Crystals that contain aluminium and their calculated Young's modulus and transverse speed of sound

For 15 crystals that contain aluminium, the Young's modulus and transverse speed of sound were obtained from PET-OMat-S calculations in UPET 0.3.1 and are collected in the following table.

```
crystal,structure,Young's modulus (GPa),transverse speed of sound (km/s)
Al2O3,Fdd2,284,5.36
Al2GaN3,I4/mmm,417,5.74
AlMo3,Pm-3n,252,3.36
Al4TeS3,Pm-3m,73,2.82
Al4Ga2Sb3AsP2,Pm,83,2.87
Ca2AlPd2,Fdd2,62,2.22
AlIn3Au2,Cmmm,52,1.44
TiAlCoIr,Pmmm,210,2.84
Mn4Al3,I4/mmm,263,4.26
Al2CoAg,Heusler,108,2.46
Ti2Ta2Al5Ni,P4mm,182,3.21
La2AlGaNi8,P-6m2,140,2.61
AlNi,P4/mmm,191,3.52
MgAlPt2,P2_1,128,2.00
CaAl2,cubic Laves,110,4.42
```

The highest transverse speed of sound in the table is found for Al2GaN3 (5.74 km/s), and the lowest for AlIn3Au2 (1.44 km/s). In most cases, the transverse speed of sound is higher where the Young's modulus is higher. Contrary to this tendency, TiAlCoIr has a higher Young's modulus than CaAl2 (210 GPa against 110 GPa), while its transverse speed of sound is lower (2.84 km/s against 4.42 km/s). The Young's modulus of Al2CoAg and CaAl2 is almost the same (108 GPa and 110 GPa), but their transverse speed of sound differs clearly (2.46 km/s and 4.42 km/s).